PBE+D2 calculations in Quantum ESPRESSO 7.5 gave the density and mean nearest-neighbour distance listed here for 6 crystals that contain cobalt. The mean atomic mass was derived from the formula alone.

| crystal | structure | density (g/cm³) | mean atomic mass (u) | mean nearest-neighbour distance (Å) |
|---|---|---|---|---|
| CoPd | WC type | 10.67 | 83 | 2.596 |
| Co2AgPd | P-6m2 | 10.28 | 83 | 2.609 |
| CoAg | WC type | 9.85 | 83 | 2.684 |
| Co2Te3 | R-3 | 8.08 | 100 | 2.559 |
| CoTe2 | CdI2 type | 7.64 | 105 | 2.562 |
| Co2PI | P-6m2 | 7.43 | 69 | 2.391 |

In mean nearest-neighbour distance, the table spanned 2.391 Å (Co2PI) to 2.684 Å (CoAg). In most pairs of crystals, the one with the larger mean nearest-neighbour distance also had the higher density. Against this tendency, CoAg had a larger mean nearest-neighbour distance than CoPd (2.684 Å and 2.596 Å) but a lower density (9.85 g/cm³ and 10.67 g/cm³).